**Computed minimum direct gap, ionisation energy and electron affinity for a set of films that contain antimony**

The table below lists the minimum direct gap, ionisation energy and electron affinity of 11 films that contain antimony, all calculated with r2SCAN in VASP 6.6.1. Before these calculations, all structures were relaxed with PBE.

| crystal | crystal structure | film | minimum direct gap (eV) | ionisation energy (eV) | electron affinity (eV) |
|---|---|---|---|---|---|
| PtSb2(001) | Pa-3 | 13.1 Å | 0.25 | 4.8 | 4.650 |
| AlSb(110) | zinc blende | 6.6 Å | 0.66 | 5.1 | 4.911 |
| Ga2SbP(110) | – | 9 Å, P at the surface | 0.68 | 5.1 | 4.542 |
| B2SbP(11-20) | P3m1 | 8.7 Å | 0.86 | 5.0 | 4.489 |
| AlGaBiSb(11-20) | – | 9 Å, Bi at the surface | 0.98 | 4.6 | 3.840 |
| BSb(110) | – | 8 Å, Sb at the surface | 1.12 | 5.0 | 4.539 |
| GaIn2SbP2(11-20) | P3m1 | 8.5 Å | 1.17 | 5.1 | 3.891 |
| Al4Bi2SbP(11-20) | P3m1 | 8.7 Å | 1.27 | 4.9 | 3.711 |
| GaIn3Sb4(010) | Cm | 4.6 Å | 1.54 | 5.0 | 3.813 |
| AlInSbP(11-20) | P3m1 | 4.3 Å | 2.10 | 5.6 | 3.629 |
| PbSbAsO6(11-20) | P312 | 5.2 Å | 3.36 | 7.1 | 3.851 |

On the whole, the minimum direct gap is smaller in crystals whose electron affinity is larger, although not in every case. The tendency breaks down for PbSbAsO6(11-20) and Al4Bi2SbP(11-20): PbSbAsO6(11-20) has the larger electron affinity of the two (3.851 eV against 3.711 eV), yet its minimum direct gap (3.36 eV) is larger than that of Al4Bi2SbP(11-20) (1.27 eV).

For GaIn2SbP2(11-20) and AlGaBiSb(11-20), the electron affinity values are 3.891 eV and 3.840 eV, respectively, so GaIn2SbP2(11-20) has the larger electron affinity. Its minimum direct gap of 1.17 eV is nevertheless larger than the 0.98 eV of AlGaBiSb(11-20), which again goes against the tendency. Of the crystals in the table, PbSbAsO6(11-20) has the largest minimum direct gap, at 3.36 eV, and PtSb2(001) the smallest, at 0.25 eV. Although AlGaBiSb(11-20) and PbSbAsO6(11-20) share nearly the same electron affinity (3.840 eV versus 3.851 eV), they differ clearly in minimum direct gap, at 0.98 eV and 3.36 eV.